## Calculated volume per atom, effective hole mass and density of crystals that contain phosphorus

Calculated values of volume per atom, effective hole mass and density follow for 16 crystals that contain phosphorus. Method: vdW-DF-cx. Program: SIESTA. The column of mean atomic mass needs no calculation, only the formula.

```
crystal        structure  volume per atom (Å³)  mean atomic mass (u)  hole mass (mₑ)  density (g/cm³)
Rb2Zr2Au2PN3        Fmm2                 25.05                  82.0            0.39            5.438
InP             wurtzite                 26.20                  72.9            0.13            4.620
Cd4P6ICl              C2                 22.56                  66.5            0.46            4.894
AlGa2As2P             Cm                 22.63                  57.9            0.18            4.246
ZrPCl              P-4m2                 21.21                  52.5            1.05            4.115
MgCdGe2P4            I-4                 22.86                  50.7            0.22            3.685
Ga3P2N            Cmc2_1                 17.27                  47.5            0.30            4.568
Al5As4P              R3m                 22.88                  46.6            0.26            3.378
MgGeP2             I-42d                 22.80                  39.7            0.27            2.892
MgGeP2            Pna2_1                 22.84                  39.7            0.32            2.888
GaAlP2                Cm                 20.92                  39.7            0.34            3.149
PHF2          P2_12_12_1                 11.85                  17.5            1.05            2.452
NaLi2P           Heusler                 15.68                  17.0            0.37            1.796
Li4Si2PN3           Amm2                 17.17                  15.7            0.92            1.517
Li4SiPCN3           Amm2                 16.94                  14.1            0.88            1.381
Li3P            P6_3/mmc                 15.20                  12.9            0.66            1.415
```

- Broadly, as the effective hole mass rises here, the volume per atom falls.
- Rb2Zr2Au2PN3 and AlGa2As2P are an exception. The effective hole mass of Rb2Zr2Au2PN3, 0.39 mₑ, exceeds that of AlGa2As2P, 0.18 mₑ, yet the volume per atom of Rb2Zr2Au2PN3 is larger: 25.05 Å³ against 22.63 Å³.
- Mean effective hole mass: 0.71 mₑ for the 4 crystals that contain lithium, 0.41 mₑ for the rest.